## Crystals that contain selenium, calculated minimum direct gaps

The minimum direct gaps given here for 8 crystals that contain selenium were calculated, with LDA as the method and PySCF 2.15.1 as the code. The relaxation of the structures was carried out with r2SCAN, before the calculations reported here. Keep in mind that the mean atomic mass comes from the formula alone, not from the calculations.

```
crystal      structure  mean atomic mass (u)  minimum direct gap (eV)
Li2Se     antifluorite                    31                     3.29
Ge3Te2Se         P-3m1                    92                     0.30
Pb3Te2Se         P-3m1                   159                     0.56
Ag3PSe4         Pmn2_1                    84                     0.34
SrSe         rock salt                    83                     2.54
MgSe         rock salt                    52                     2.20
Pb3Se2S           Immm                   135                     0.26
LaCuSeO         P4/nmm                    74                     1.40
```

In most cases, the crystal with the higher mean atomic mass has the smaller minimum direct gap. Compare Pb3Te2Se and Ge3Te2Se: Pb3Te2Se has a higher mean atomic mass, 159 u against 92 u, and still its minimum direct gap of 0.56 eV is larger than the 0.30 eV of Ge3Te2Se. The minimum direct gap ranges from 0.26 eV for Pb3Se2S to 3.29 eV for Li2Se.